## Crystals of space group P-6m2: mean nearest-neighbour distance and density

Below are 13 crystals of space group P-6m2. We calculated their mean nearest-neighbour distance and density with PBE, using VASP. The column with mean atomic mass is not a result of the calculations. It follows directly from the formula.

| crystal | mean nearest-neighbour distance (Å) | mean atomic mass (u) | density (g/cm³) |
|---|---|---|---|
| TiAu | 2.8341 | 122 | 11.5 |
| Sr2Ag2PbAs | 2.9516 | 112 | 6.5 |
| MgCr6Al2GaAs3 | 2.5525 | 53 | 6.2 |
| AlInCo2Cu2 | 2.4355 | 64 | 7.9 |
| TiTaAg2 | 2.8574 | 111 | 10.5 |
| Sc2InBi3 | 3.0493 | 139 | 7.7 |
| MgAg4Ge | 2.7416 | 88 | 8.1 |
| CaCdAsCl | 2.7253 | 66 | 3.7 |
| TaV2MoP4 | 2.4267 | 63 | 7.3 |
| Y4P2S3 | 2.7241 | 57 | 3.8 |
| TaMo5N6 | 2.1893 | 62 | 10.0 |
| Ta2Nb2CN3 | 2.2105 | 75 | 11.3 |
| Co3Rh | 2.4989 | 70 | 9.7 |

As a rule, a higher mean atomic mass comes with a larger mean nearest-neighbour distance. There may be exceptions. Compare Ta2Nb2CN3 (mean atomic mass 75 u, mean nearest-neighbour distance 2.2105 Å) with Y4P2S3 (mean atomic mass 57 u, mean nearest-neighbour distance 2.7241 Å). Ta2Nb2CN3 has the higher mean atomic mass, yet the smaller mean nearest-neighbour distance. Sc2InBi3 has the largest mean nearest-neighbour distance in the table, with 3.0493 Å. TaMo5N6 has the smallest mean nearest-neighbour distance, with 2.1893 Å.